Crystals of space group R3m that contain bromine: band gap, mean nearest-neighbour distance and formation energy

The table below lists 8 crystals of space group R3m that contain bromine with their band gap, mean nearest-neighbour distance and formation energy, all calculated with r2SCAN in the unnamed plane-wave code.

```
crystal     band gap (eV)  mean nearest-neighbour distance (Å)  formation energy (eV/atom)
K2BrClO6             4.84                               1.8394                      -0.745
RbBrO3               4.39                               1.9440                      -0.717
KBrO3                4.20                               1.9070                      -0.703
Rb2IBrO6             3.81                               2.0061                      -0.876
HgPbAsBr             1.25                               2.6692                      -0.268
Cs2WBr3Cl3           0.00                               2.7314                      -1.480
ZnHgAsBr             0.00                               2.5460                      -0.379
CdHgAsBr             0.00                               2.6445                      -0.334
```

The mean nearest-neighbour distance ranges from 1.8394 Å for K2BrClO6 up to 2.7314 Å for Cs2WBr3Cl3. The mean nearest-neighbour distance and the band gap tend to move in opposite directions in this table. Compare HgPbAsBr with ZnHgAsBr: at 2.6692 Å against 2.5460 Å, the mean nearest-neighbour distance of HgPbAsBr is larger, while its band gap of 1.25 eV is larger than the 0.00 eV of ZnHgAsBr.